**On the mean nearest-neighbour distance, formation energy, density and Debye temperature of crystals that contain aluminium**

This section turns to 13 crystals that contain aluminium, whose mean nearest-neighbour distance, formation energy, density and Debye temperature were computed with SevenNet-0 as implemented in SevenNet and are listed in the table that follows.

```
crystal           structure  mean nearest-neighbour distance (Å)  formation energy (eV/atom)  density (g/cm³)  elastic Debye temperature (K)
LiAlSiGeO6               C2                                 1.74                       −2.47             3.63                            613
Al3GaTe2Se2S2            P1                                 2.39                       −0.78             3.66                            205
ScAl3O6                 R32                                 1.92                       −3.11             3.86                            817
AlGaIn3P5            C222_1                                 2.48                       −0.33             4.13                            304
Al4SiSnO10             Amm2                                 1.84                       −2.66             4.14                            699
AlGaSbP                  Pm                                 2.47                       −0.29             4.17                            262
Sc4AlN5              I4/mmm                                 2.14                       −1.76             4.21                            782
Ti2Al3Cu                 Cm                                 2.65                       −0.39             4.35                            336
Sc6AlInN8              C2/m                                 2.19                       −1.57             4.80                            712
Sc3Al2InN6               Cm                                 2.14                       −1.28             4.98                            708
MgAlGa3CdO8             R3m                                 1.99                       −2.11             5.35                            495
Al3CoRh2              P-3m1                                 2.54                       −0.95             7.35                            332
Al2Pt          antifluorite                                 2.58                       −0.95             7.86                            244
```

Of all the crystals listed, ScAl3O6 shows the highest Debye temperature (817 K), while the lowest Debye temperature belongs to Al3GaTe2Se2S2 (205 K). Broadly speaking, the Debye temperature falls as the formation energy rises in this set, so that crystals with a higher formation energy mostly show a lower Debye temperature. The comparison between Sc4AlN5 and Al4SiSnO10 does not fit this picture. The formation energy of Sc4AlN5 is −1.76 eV/atom, higher than the −2.66 eV/atom of Al4SiSnO10, but the Debye temperature of Sc4AlN5 is higher, at 782 K compared with 699 K. Likewise, Sc6AlInN8 has a higher formation energy than LiAlSiGeO6, with −1.57 eV/atom as opposed to −2.47 eV/atom, but its Debye temperature is higher: 712 K for Sc6AlInN8 and 613 K for LiAlSiGeO6. The mean Debye temperature is 755 K among the 4 crystals that contain scandium and 388 K among those that do not. It should be kept in mind that such calculations do not establish whether every one of these crystals can be synthesised, and some are known only as hypothetical structures.